The table below lists the ionisation energy, surface energy, mean nearest-neighbour distance and band gap of 15 films that contain indium, all calculated with PBEsol in GPAW 26.7.0.

\begin{tabular}{lrrrrrr}
\hline
crystal & crystal structure & film & ionisation energy (eV) & surface energy (J/m²) & mean nearest-neighbour distance (Å) & band gap (eV) \\
\hline
YScInN3(110) & I4mm & 7.0 Å & 3.747 & 1.008 & 2.235 & 0.90 \\
GaInBAs3(11-20) & P3m1 & 5.8 Å & 4.665 & 0.337 & 2.254 & 0.40 \\
Ga3In2As5(100) & C2 & 13.8 Å & 4.722 & 0.829 & 2.520 & 0.83 \\
GaInSb2(11-20) & R3m & 4.5 Å & 4.859 & 0.405 & 2.656 & 1.02 \\
InCuTeS(11-20) & R3m & 8.4 Å & 4.862 & 0.310 & 2.399 & 0.18 \\
In3As2P(110) & C222\_1 & 17.1 Å & 4.885 & 0.802 & 2.586 & 0.83 \\
AlGaInAs3(010) & Imm2 & 6.2 Å & 5.021 & 0.717 & 2.498 & 0.16 \\
ZnInAgTe3(010) & Cm & 4.5 Å & 5.101 & 0.259 & 2.615 & 1.39 \\
AlIn3As2P2(010) & Cm & 6.2 Å & 5.188 & 0.706 & 2.478 & 0.43 \\
InBP2(11-20) & P3m1 & 3.6 Å & 5.296 & 0.221 & 2.029 & 0.82 \\
In4AsP3(010) & Cm & 6.3 Å & 5.437 & 0.626 & 2.533 & 1.14 \\
Ga3InAs4(010) & Cm & 4.1 Å & 5.485 & 0.484 & 2.434 & 1.74 \\
AlIn2P3(100) & I-4m2 & 4.1 Å & 5.510 & 0.652 & 2.400 & 1.74 \\
GaInS3(010) & Cc & 6.7 Å & 6.410 & 0.411 & 2.343 & 1.63 \\
AlInO3(100) & C2/m & 18.9 Å & 6.708 & 0.503 & 1.852 & 2.51 \\
\hline
\end{tabular}

In this set, no crystal has a surface energy above that of YScInN3(110) (1.008 J/m²), and none has one below that of InBP2(11-20) (0.221 J/m²). The ionisation energy does not follow the surface energy in any clear way for these crystals. The surface energy is 0.405 J/m² for GaInSb2(11-20) and 0.411 J/m² for GaInS3(010), nearly the same. The ionisation energy, however, is 4.859 eV for the first and 6.410 eV for the second.